This table holds calculated values of the outward shift of the neighbours, maximum shift of a host atom and defect formation energy for 12 oxygen vacancies, obtained with MACE-MPA-0+D3(BJ) in MACE 0.3.16.

```
crystal    crystal structure                                                     defect  mean outward shift of neighbours (Å)  max. shift of a host atom (Å)  defect formation energy (eV)
MgZnSiO4                Imma  O vacancy (next to 1 Mg, 2 Si and 1 Zn), cell of 27 atoms                                 -0.11                            0.9                          6.67
MgZnSn2O6                 R3                  O vacancy (site 1 of 2), cell of 39 atoms                                  0.06                            0.3                          4.49
SnSiO4                  Cmmm                  O vacancy (4-fold site), cell of 23 atoms                                 -0.23                            0.9                          3.92
ThSeO                 P4/nmm                                O vacancy, cell of 23 atoms                                  0.06                            0.1                          6.66
HfTiO4                  P2_1                  O vacancy (site 4 of 4), cell of 23 atoms                                  0.09                            0.3                          5.17
Si3CO8                    C2                  O vacancy (site 1 of 4), cell of 23 atoms                                 -0.25                            0.6                          5.59
Bi2SeO5                 Aem2                  O vacancy (site 4 of 6), cell of 31 atoms                                 -0.06                            0.3                          2.62
BaTiO3      cubic perovskite                                O vacancy, cell of 39 atoms                                  0.14                            0.1                          4.94
K2TaNbO6              P4/mmm                 O vacancy (next to 2 Nb), cell of 29 atoms                                  0.13                            0.1                          4.88
SnPbO3                  Cmcm                  O vacancy (site 2 of 2), cell of 29 atoms                                  0.05                            0.3                          3.83
YTaSi2O8               I-4m2                  O vacancy (site 1 of 2), cell of 35 atoms                                 -0.12                            0.2                          5.92
NbI2O                     C2                                O vacancy, cell of 31 atoms                                  0.14                            0.2                          4.90
```

- Where the maximum shift of a host atom is larger, the outward shift of the neighbours is mostly smaller.
- The O vacancy in MgZnSn2O6 and the O vacancy in YTaSi2O8 go against this tendency: the O vacancy in MgZnSn2O6 has the larger maximum shift of a host atom (0.3 Å against 0.2 Å), yet its outward shift of the neighbours is larger (0.06 Å against -0.12 Å).
- Averaged over the 4 crystals that contain silicon, the outward shift of the neighbours is -0.18 Å, compared with 0.08 Å for the rest.